# Crystals of space group Pm: calculated bulk modulus and Young's modulus

Listed below are the bulk modulus and Young's modulus of 12 crystals of space group Pm, as calculated using PBE and the unnamed code. The mean atomic mass is not a calculated quantity but follows directly from the chemical formula.

\begin{tabular}{lrrr}
\hline
crystal & bulk modulus (GPa) & Young's modulus (GPa) & mean atomic mass (u) \\
\hline
Si7SnC8 & 198 & 383.03 & 26 \\
Si2Ge3SnN8 & 175 & 176.82 & 36 \\
Ni3PtGe4 & 135 & 156.98 & 83 \\
SiGe3Sn2N8 & 120 & 147.86 & 43 \\
Hf5GeN8 & 121 & 120.25 & 77 \\
AlGa2As2N & 80 & 115.15 & 55 \\
LaY3O6 & 126 & 102.51 & 50 \\
AlGaSbAs & 53 & 80.98 & 73 \\
Mg2ZnCdS4 & 57 & 56.03 & 44 \\
Mg2ZnCdSe4 & 47 & 46.09 & 68 \\
Mg2ZnCdTe4 & 36 & 37.15 & 92 \\
Zr2AsP3S12 & 19 & 26.89 & 41 \\
\hline
\end{tabular}

Crystals with a higher Young's modulus tend to have a higher bulk modulus as well. An exception is SiGe3Sn2N8: its Young's modulus (147.86 GPa) is higher than that of LaY3O6 (102.51 GPa), yet its bulk modulus (120 GPa) is lower than that of LaY3O6 (126 GPa). Averaged over the 3 crystals that contain silicon, the bulk modulus is 164 GPa, and over the others 75 GPa. Along the series Mg2ZnCdS4 57 GPa, Mg2ZnCdSe4 47 GPa, Mg2ZnCdTe4 36 GPa, in which a single element is replaced by its heavier congener, the bulk modulus falls monotonically. The bulk modulus ranges from 19 GPa for Zr2AsP3S12 to 198 GPa for Si7SnC8.

The present calculations give no indication of whether every crystal considered can be synthesised. Some exist only as hypothetical structures.